We calculated the minimum direct gaps for 13 crystals that contain zirconium, using HSEsol in VASP, and collected the results in the table that follows. Before any of this, the structures had been relaxed with a different method, PBE+D3(BJ). The mean atomic mass isn't a result of the calculations. It follows directly from the formula.

| crystal | structure | minimum direct gap (eV) | mean atomic mass (u) |
|---|---|---|---|
| ZrO2 | CdI2 type | 6.033 | 41 |
| ZrS2 | CdI2 type | 2.232 | 52 |
| ZrHfS4 | P-3m1 | 2.234 | 66 |
| ZrSeS | P3m1 | 1.949 | 67 |
| ZrSeS | C2/m | 1.113 | 67 |
| ZrSn3Se4S4 | P3m1 | 1.535 | 74 |
| ZrHf2SeS5 | P3m1 | 1.802 | 76 |
| ZrPbN2 | P3m1 | 1.627 | 82 |
| ZrHfSe2S2 | P-3m1 | 1.683 | 82 |
| ZrAsBr | P3m1 | 2.276 | 82 |
| ZrSe2 | CdI2 type | 1.632 | 83 |
| ZrSn3Se8 | P-3m1 | 1.326 | 90 |
| ZrHfI2N2 | R3m | 2.843 | 92 |

In this table the mean atomic mass and the minimum direct gap don't show any clear relation to each other. ZrO2 comes out with the largest minimum direct gap in the table, 6.033 eV, while ZrSeS (C2/m) has the smallest, 1.113 eV.